The table below lists 12 crystals of space group P-3m1 with their mean nearest-neighbour distance, elastic constant C13, elastic constant C11 and formation energy, all calculated with HSE06 in the unnamed plane-wave code.

| crystal | mean nearest-neighbour distance (Å) | C13 (GPa) | C11 (GPa) | formation energy (eV/atom) |
|---|---|---|---|---|
| VMo3N4 | 2.12 | 208 | 686 | -0.5834 |
| TiMo3N4 | 2.14 | 202 | 633 | -0.6941 |
| WMo3N4 | 2.14 | 229 | 699 | -0.3068 |
| Zr2VC3 | 2.23 | 139 | 510 | -0.7641 |
| Y2O3 | 2.26 | 99 | 264 | -3.6701 |
| ZrTaC2 | 2.27 | 160 | 571 | -0.8895 |
| ZrNbC2 | 2.27 | 155 | 561 | -0.8535 |
| AlCo2Ge2 | 2.36 | 114 | 233 | -0.0968 |
| AlGa2Co2 | 2.40 | 83 | 260 | -0.0837 |
| Y2S3 | 2.72 | 58 | 102 | -2.2376 |
| La2Se3 | 3.00 | 43 | 80 | -2.2126 |
| Y3Mg2Sn | 3.17 | 15 | 113 | -0.4147 |

The highest elastic constant C11 in the table belongs to WMo3N4 (699 GPa), and the lowest to La2Se3 (80 GPa). There is a tendency for a higher elastic constant C13 to come with a higher elastic constant C11, with some exceptions. The trend does not hold for AlCo2Ge2 and Y2O3. The elastic constant C13 is 114 GPa for AlCo2Ge2 and 99 GPa for Y2O3, while the elastic constant C11 is 233 GPa for AlCo2Ge2, which is lower than the 264 GPa of Y2O3. On average, the elastic constant C11 is 673 GPa for the 3 crystals that contain molybdenum and 299 GPa for all others.